### Band gap and volume per atom of crystals that contain cadmium

The calculations used RPBE in SIESTA and cover 7 crystals that contain cadmium. For each, the table gives the band gap and volume per atom.

```
crystal          structure  band gap (eV)  volume per atom (Å³)
ZnCd3Sn2Se5S          P3m1          0.564                  32.1
Cd3Pb3Te3SeS2           Cm          0.396                  29.6
La2CdGe               Amm2          0.000                  30.8
Mg2CdPb               Pmm2          0.000                  25.3
CdS            zinc blende          1.245                  27.4
ZnCdO2                P3m1          0.246                  14.8
Mg3ZnCd2O6              Cm          1.294                  14.3
```

We find no clear link between the band gap and the volume per atom in this set. Measured band gaps are usually larger than those obtained with RPBE.